# Volume per atom, density and maximum atomic spin moment, calculated for crystals of the Cu3Au type

For 9 crystals of the Cu3Au type, volume per atom, density and maximum atomic spin moment were calculated with rSCAN in VASP, and the table gives the results.

```
crystal  volume per atom (Å³)  density (g/cm³)  max. spin moment of an atom (μB)
InNi3                  12.630              9.6                             0.327
FeNi3                  10.797              8.9                             3.155
FeCo3                  10.987              8.8                             2.860
FePt3                  14.716             18.1                             3.504
InFe3                  13.808              8.5                             2.694
Ni3Pt                  11.865             13.0                             0.837
Fe3Pt                  13.061             11.5                             3.035
Co3Pd                  11.953              9.8                             2.003
CoPd3                  14.069             11.2                             2.237
```

The largest maximum atomic spin moment is that of FePt3, at 3.504 μB, and the smallest is that of InNi3, at 0.327 μB. The table shows no clear tendency connecting volume per atom with maximum atomic spin moment. The 5 crystals that contain iron have a mean maximum atomic spin moment of 3.050 μB, the others one of 1.351 μB.